**Data brief: work function and surface energy of films with (001) faces**

This brief records the work function and surface energy calculated for 11 films with (001) faces. All values came from PBEsol calculations run in Quantum ESPRESSO 7.5.

```
crystal	crystal structure	film	work function (eV)	surface energy (J/m²)
Au(001)	fcc	16.3 Å	5.2	1.2
Al2CoNi(001)	P2_1	9.1 Å	4.5	2.7
In2Cd(001)	C2/m	15.2 Å	3.9	0.4
MoO2(001)	Fd-3m	4.1 Å	4.9	0.4
CoRh(001)	C2/m	12.9 Å	4.8	2.7
HfTi2V2N5(001)	Immm	22.4 Å	3.1	2.9
NbWSi4(001)	I4_1/amd	12.0 Å	4.3	2.4
TaSb2(001)	C2/m	14.3 Å	4.8	1.8
Mg2Zn(001)	C2/m	21.3 Å	3.5	0.8
AlMoB(001)	Cmcm	6.2 Å	4.5	3.1
WGe2(001)	I4/mmm	12.3 Å	4.6	1.8
```

The work function and the surface energy showed no evident connection across these crystals.